Calculations with PBE in CP2K give the volume per atom, effective hole mass and band gap of the 15 crystals of space group Cm that contain sulfur shown in the table.

```
crystal       volume per atom (Å³)  hole mass (mₑ)  band gap (eV)
Pb2SeS                        30.1           0.391            0.3
Pb6TeSe3S2                    31.6           0.379            0.3
Pb6Te2Se3S                    33.3           0.380            0.3
GeSnSb4S8                     26.8           0.224            0.4
VGaSb4S10                     25.7           0.582            0.5
Zn4CdTe2Se2S                  26.5           0.185            0.7
Zn8TeSeS6                     21.8           0.349            0.7
Tl3AsSe2S                     31.2           0.479            0.9
SrSiGe2S5                     23.2           0.732            0.9
Nb2B2SO7                      10.5           1.286            0.9
TiSiSN2                       14.6           1.152            1.3
Zr4SN4O                       17.2           0.792            2.0
Ge4SN4O                       15.2           2.099            2.1
CaMg2CdS4                     26.4           1.595            2.3
Si4SN4O                       12.7           2.262            4.5
```

For the 4 crystals that contain nitrogen, the mean band gap is 2.5 eV, against 0.7 eV for the others. Effective hole mass and band gap tend to rise together, a larger effective hole mass mostly going with a larger band gap. Although the effective hole mass of Pb2SeS is larger than that of Zn4CdTe2Se2S (0.391 mₑ against 0.185 mₑ), its band gap is smaller (0.3 eV against 0.7 eV).

Measured volumes are usually slightly smaller than those from PBE, so its densities are slightly too low.